### Band gaps of crystals that contain indium

For 15 crystals that contain indium, the table reports the band gaps. These are calculated values: GPAW 26.7.0 was used with LDA throughout. Structural relaxation was done beforehand with PBE+D3(BJ), and the values here were calculated on those structures. Please keep in mind that the mean atomic mass follows from the formula alone and did not come out of the calculations.

\begin{tabular}{lrrr}
\hline
crystal & structure & band gap (eV) & mean atomic mass (u) \\
\hline
InTe & C2/m & 0.00 & 121.2 \\
In2Sb2Te5Se & Pm & 0.00 & 119.0 \\
AlInTe3 & Cm & 0.00 & 104.9 \\
In4TeSeS2 & Cm & 0.27 & 91.2 \\
InBr3 & C2/m & 2.11 & 88.6 \\
InB2Sb3 & P-6m2 & 0.00 & 83.6 \\
GaIn3Se2S2 & Pm & 0.33 & 79.5 \\
In4SeS3 & R3m & 0.31 & 79.3 \\
AlGaIn2Se3S & P3m1 & 0.45 & 74.4 \\
Ga3InSe3S & P3m1 & 0.48 & 74.1 \\
In2S3 & R-3m & 0.30 & 65.2 \\
GaInS2 & P-3m1 & 0.71 & 62.2 \\
InAuH4 & Cmmm & 0.00 & 52.6 \\
VInP2Cl2 & Pm & 0.00 & 49.8 \\
InB5P2N4 & P3m1 & 0.00 & 23.9 \\
\hline
\end{tabular}

The mean atomic mass does not follow the band gap in any clear way here. Measured band gaps are usually larger than those calculated with LDA.